**Films that contain selenium: band gap and electron affinity**

Using VASP, the band gap and electron affinity were calculated at the PBEsol level for 11 films that contain selenium, and the values are summarised in the following table.

| crystal | crystal structure | film | band gap (eV) | electron affinity (eV) |
|---|---|---|---|---|
| Cd5TeSe2S2(100) | Imm2 | 4.3 Å | 2.016 | 3.74 |
| Sn5Te4Se(11-20) | R-3m | 4.4 Å | 0.839 | 3.78 |
| MgSe(110) | zinc blende | 6.3 Å | 2.602 | 3.36 |
| LaSeF(11-20) | P6_3/mmc | 4.2 Å | 1.853 | 4.04 |
| Ge5Te2Se2S(11-20) | R3m | 4.0 Å | 0.765 | 3.96 |
| ZnHg3Te2Se2(010) | Cm | 8.7 Å | 0.757 | 4.39 |
| ZnSe(110) | zinc blende | 4.0 Å | 2.429 | 3.36 |
| Zn2SeS(11-20) | R3m | 7.8 Å | 2.179 | 3.68 |
| LuAgSe2(001) | P2_12_12_1 | 13.4 Å | 1.031 | 4.78 |
| Ga4Se5S(010) | – | 12 Å, S at the surface | 1.276 | 4.18 |
| Pb4TeSe2S(110) | P4mm | 15.4 Å | 0.360 | 4.02 |

Cd5TeSe2S2(100) and Sn5Te4Se(11-20) have almost the same electron affinity (3.74 eV and 3.78 eV) but clearly different values of the band gap (2.016 eV and 0.839 eV). A larger electron affinity is, on the whole, accompanied by a smaller band gap. This tendency is not without exceptions. LuAgSe2(001) has a larger electron affinity than Pb4TeSe2S(110) (4.78 eV against 4.02 eV), yet its band gap is larger (1.031 eV against 0.360 eV).